This table gives calculated densities for 10 crystals of two elements. The calculations used PBEsol and were run in GPAW 26.7.0. The mean atomic mass is not a calculated result. It follows from the formula.

| crystal | density (g/cm³) | mean atomic mass (u) |
|---|---|---|
| Na2S (Pnma) | 2.056 | 26.0 |
| NiF3 (R-3c) | 4.528 | 28.9 |
| CrO2 (P4_2/mnm) | 4.978 | 28.0 |
| SbO2 (rutile) | 6.306 | 51.3 |
| MnSe2 (Pnma) | 6.316 | 71.0 |
| LaCd (CsCl type) | 7.259 | 125.7 |
| InBi (R-3m) | 9.517 | 161.9 |
| Ta2Se3 (P2_1/m) | 10.271 | 119.8 |
| AgMo (Pmma) | 10.723 | 101.9 |
| AgW (CsCl type) | 15.131 | 145.9 |

On the whole, the mean atomic mass and the density rise together, though not in every case. Compare LaCd and AgMo. The mean atomic mass is 125.7 u for LaCd and 101.9 u for AgMo, so LaCd has the higher mean atomic mass. Still, its density of 7.259 g/cm³ is lower than the 10.723 g/cm³ of AgMo. LaCd has heavier atoms than AgMo, yet it is less dense. Its atoms just take up more space: 28.7 Å³ each for LaCd, 15.8 Å³ for AgMo. By density, AgW comes out on top with 15.131 g/cm³ and Na2S at the bottom with 2.056 g/cm³.